Table of longitudinal speed of sound and elastic constant C44 for crystals of two elements

This table contains 13 crystals of two elements together with their longitudinal speed of sound and elastic constant C44, each calculated with SevenNet-0 as implemented in SevenNet.

| crystal | structure | longitudinal speed of sound (km/s) | C44 (GPa) |
|---|---|---|---|
| TaN | I4_1md | 6.014 | 136.83 |
| Ni3Sn | Cu3Au type | 5.073 | 63.59 |
| Si5Ge3 | P-43m | 6.044 | 39.57 |
| GaAs | zinc blende | 4.305 | 31.54 |
| ZrAs | rock salt | 5.271 | 23.47 |
| MgS | wurtzite | 6.301 | 20.22 |
| GeTe | rock salt | 4.183 | 19.04 |
| CdFe | P6/mmm | 3.202 | 16.75 |
| Ta6Nb | R-3 | 3.689 | 16.53 |
| Ag5Au4 | I4/mmm | 3.035 | 14.16 |
| RbF | rock salt | 3.374 | 11.65 |
| CdSe | wurtzite | 3.388 | 11.06 |
| KCl | rock salt | 3.399 | 3.75 |

The longitudinal speed of sound ranges from 3.035 km/s for Ag5Au4 to 6.301 km/s for MgS. A higher longitudinal speed of sound is mostly accompanied by a higher elastic constant C44 in this table. MgS and Ni3Sn do not follow this trend. MgS has the higher longitudinal speed of sound (6.301 km/s against 5.073 km/s), but its elastic constant C44 is lower (20.22 GPa against 63.59 GPa). KCl and CdFe also depart from the trend. KCl has the higher longitudinal speed of sound (3.399 km/s against 3.202 km/s) but the lower elastic constant C44 (3.75 GPa against 16.75 GPa). For TaN and Si5Ge3, the longitudinal speed of sound differs only slightly (6.014 km/s against 6.044 km/s), whereas the elastic constant C44 differs considerably (136.83 GPa against 39.57 GPa).